# The refractive index at 589 nm with excitons and energy of the first bright exciton of crystals of space group R-3 that contain oxygen

The refractive index at 589 nm with excitons and energy of the first bright exciton of 9 crystals of space group R-3 that contain oxygen are tabulated below. I obtained them from calculations with HSE06+BSE, carried out in VASP. A note on structures. These were relaxed with r2SCAN before the calculations here. The mean atomic mass is not a calculated result. It follows directly from the formula.

```
crystal   mean atomic mass (u)  refractive index at 589 nm, with excitons  first bright exciton (eV)
CsAlC2O6                  28.0                                       1.69                       5.74
KTaO3                     53.6                                       1.94                       4.70
SrTiO3                    36.7                                       2.18                       4.42
NaNbO3                    32.8                                       2.12                       4.56
KNbO3                     36.0                                       2.07                       4.50
TiZnO3                    32.2                                       2.42                       4.37
RbAlC2O6                  23.2                                       1.67                       5.89
AgNbO3                    49.8                                       2.36                       3.31
CaTiO3                    27.2                                       2.20                       4.48
```

In this set, TiZnO3 has the highest refractive index at 589 nm with excitons: 2.42. RbAlC2O6 lies at the other end, with 1.67. Now compare energy of the first bright exciton and refractive index at 589 nm with excitons. Crystals with a higher energy of the first bright exciton mostly have a lower refractive index at 589 nm with excitons. This is a tendency, not a strict rule. The trend does not hold for every pair. Compare NaNbO3 with KNbO3. The energy of the first bright exciton of NaNbO3 is 4.56 eV, that of KNbO3 is 4.50 eV. But the refractive index at 589 nm with excitons of NaNbO3 is higher, at 2.12 against 2.07. The mean refractive index at 589 nm with excitons is 2.27 for the 3 crystals that contain titanium. It is 1.97 for the others in the table.